## Formation energy and lattice parameter a in a set of crystals of space group R-3c

To get a feel for how such data can be read, we start from a table of 6 crystals of space group R-3c. Their formation energy and lattice parameter a were calculated with r2SCAN+D3(BJ)-ATM in the unnamed code. One column needs no calculation at all: the mean atomic mass comes straight from the formula of each crystal.

| crystal | formation energy (eV/atom) | a (Å) | mean atomic mass (u) |
|---|---|---|---|
| LaGaO3 | -3.010 | 5.52 | 51.33 |
| TeO3 | -0.983 | 4.92 | 43.90 |
| Ga2O3 | -2.105 | 4.98 | 37.49 |
| YAlO3 | -3.666 | 5.25 | 32.78 |
| SeO3 | -0.232 | 4.63 | 31.74 |
| Al2O3 | -3.345 | 4.75 | 20.39 |

If we sort the table by lattice parameter a, LaGaO3 comes out on top with 5.52 Å, and SeO3 sits at the bottom with 4.63 Å. As a rule of thumb for this table, a larger lattice parameter a mostly comes with a higher mean atomic mass, even if not every pair of crystals follows it. Not every pair follows the trend, however. YAlO3 has a larger lattice parameter a than TeO3, with 5.25 Å compared with 4.92 Å, but its mean atomic mass of 32.78 u is lower than the 43.90 u of TeO3.